**Calculated band gap, ionisation energy and electron affinity of films that contain indium**

Listed below are 9 films that contain indium with their band gap, ionisation energy and electron affinity, as obtained from r2SCAN+D4 calculations in VASP 6.6.1. The crystal structures were relaxed beforehand with PBEsol.

```
crystal         crystal structure                    film  band gap (eV)  ionisation energy (eV)  electron affinity (eV)
CaIn2P2(11-20)           P6_3/mmc                   8.0 Å            0.5                    4.05                    3.54
GaIn2Sb3(100)               I-4m2                   9.0 Å            0.7                    4.72                    3.98
In2SbAs(110)                    –  9 Å, Sb at the surface            0.9                    4.66                    3.74
In4AsPN2(100)                   –  8 Å, As at the surface            1.2                    5.41                    4.24
InAs(110)                       –  9 Å, As at the surface            1.2                    5.14                    3.95
In2AsP(110)                     –   9 Å, P at the surface            1.2                    5.34                    4.09
In4SbPN2(100)                   –  8 Å, Sb at the surface            1.3                    5.26                    3.99
InS(001)                     Pnnm                   7.9 Å            1.6                    5.74                    4.10
In2O3(0001)                  R-3c                   9.7 Å            2.0                    6.78                    4.81
```

A higher ionisation energy mostly goes with a larger electron affinity in this set. The tendency does not hold in every case. Compare InAs(110) and GaIn2Sb3(100): the former has the higher ionisation energy (5.14 eV against 4.72 eV), but its electron affinity is smaller (3.95 eV against 3.98 eV). Across the table, the ionisation energy ranges from 4.05 eV for CaIn2P2(11-20) to 6.78 eV for In2O3(0001).